Data on crystals that contain bismuth: minimum direct gap and effective electron mass

For 14 crystals that contain bismuth, the minimum direct gap and effective electron mass were calculated with r2SCAN+rVV10 using VASP 6.6.1, and the results are given below. All calculations use crystal structures relaxed previously with rev-vdW-DF2. Mean atomic masses come from the formulas, not from the calculations.

| crystal | structure | minimum direct gap (eV) | mean atomic mass (u) | electron mass (mₑ) |
|---|---|---|---|---|
| Sr2TaBiO6 | Pmm2 | 2.51 | 66.12 | 2.48 |
| Ca2TaBiO6 | Pmm2 | 2.30 | 56.61 | 2.09 |
| Ba2TaBiO6 | Pmm2 | 2.59 | 76.06 | 1.12 |
| TaSn2BiO6 | Pmm2 | 2.00 | 72.33 | 0.62 |
| Bi2SeO2 | R3m | 1.51 | 105.79 | 0.36 |
| GeBi3SbS7 | P3m1 | 0.73 | 87.15 | 0.25 |
| GeBi2Sb2S7 | P-3m1 | 0.59 | 79.88 | 0.24 |
| Sr2Bi2Se5 | P-3m1 | 0.89 | 109.78 | 0.24 |
| Pb2Bi2Se5 | P-3m1 | 0.63 | 136.36 | 0.17 |
| PbBi2Se4 | R-3m | 0.58 | 134.43 | 0.15 |
| SnBiSbTe4 | R3m | 0.40 | 137.12 | 0.15 |
| Cd2Bi2Se5 | P-3m1 | 0.64 | 115.29 | 0.13 |
| SnBiSbTe4 | P2_1/m | 0.39 | 137.12 | 0.13 |
| Ge2Bi3SbTe8 | Pm | 0.61 | 136.77 | 0.11 |

At 2.59 eV, the minimum direct gap of Ba2TaBiO6 is the largest in the table. The smallest is that of SnBiSbTe4 (P2_1/m), at 0.39 eV. A larger minimum direct gap is, as a rule, accompanied by a larger effective electron mass.

Cd2Bi2Se5 and GeBi2Sb2S7 go against this tendency. The minimum direct gap of Cd2Bi2Se5 is larger (0.64 eV against 0.59 eV), yet its effective electron mass is smaller: 0.13 mₑ against 0.24 mₑ. Another case runs against the trend: Ge2Bi3SbTe8 has a larger minimum direct gap than SnBiSbTe4 (R3m) (0.61 eV and 0.40 eV), but the effective electron mass of Ge2Bi3SbTe8 is smaller, with 0.11 mₑ against 0.15 mₑ. Down one group, the minimum direct gap rises at each step: Ca2TaBiO6 2.30 eV, Sr2TaBiO6 2.51 eV, Ba2TaBiO6 2.59 eV.